## Substitution energy, change in volume per atom and distance to the site's neighbours of indium-doped crystals

This file holds substitution energy, change in volume per atom and distance to the site's neighbours for 12 indium-doped crystals. The values come from PET-OMAD-S+D3(BJ) calculations run in UPET 0.3.1.

```
crystal,crystal structure,defect,substitution energy (eV),change in volume (%),mean distance to neighbours (Å)
Sc2CdO4,R3m,"In-doped, cell of 28 atoms",0.2,-0.281,2.09
Ge5Sn3,P3m1,"In-doped, cell of 32 atoms",0.4,-0.141,2.57
Zn3Cd2Se4S,R3m,"In-doped, cell of 40 atoms",0.4,0.351,2.50
Si7Ge2C3,Cm,"In-doped, cell of 36 atoms",1.2,0.466,2.50
GeSn3O8,Cmmm,"In-doped, cell of 24 atoms",2.1,1.226,2.12
ZnCu2GeS4,I-42m,"In-doped, cell of 40 atoms",-0.2,1.237,2.43
Al2GaN3,P3m1,"In-doped, cell of 48 atoms",1.9,1.457,2.07
Ru4Si3Ge,R3,"In-doped, cell of 32 atoms",1.7,1.469,2.75
TiO2,P4_2/mnm,"In-doped, +1.2% biaxial strain in the (001) plane, cell of 24 atoms",6.2,1.995,2.12
ZnCd3Se4,P-43m,"In-doped, cell of 32 atoms",0.5,2.044,2.60
SiC,P6_3mc,"In-doped, cell of 48 atoms",4.3,2.070,2.10
Mg5ZnO6,C2/m,"In-doped, cell of 24 atoms",5.1,4.729,2.20
```

In-doped TiO2 has the highest substitution energy in the table, 6.2 eV. In-doped ZnCu2GeS4 has the lowest substitution energy, -0.2 eV. Crystals with a higher substitution energy mostly have a larger change in volume per atom as well. There are exceptions. In-doped GeSn3O8 is an exception. Its substitution energy is higher than that of In-doped ZnCd3Se4 (2.1 eV against 0.5 eV). Yet its change in volume per atom is smaller: 1.226 % against 2.044 %. Likewise, In-doped Ge5Sn3 has a higher substitution energy than In-doped ZnCu2GeS4, 0.4 eV against -0.2 eV, but a smaller change in volume per atom, -0.141 % against 1.237 %. 3 crystals in the table contain cadmium. Their mean substitution energy is 0.4 eV, against 2.5 eV for the rest. Defect energies refer to neutral defects. Any atom added or removed comes from or goes to its pure element.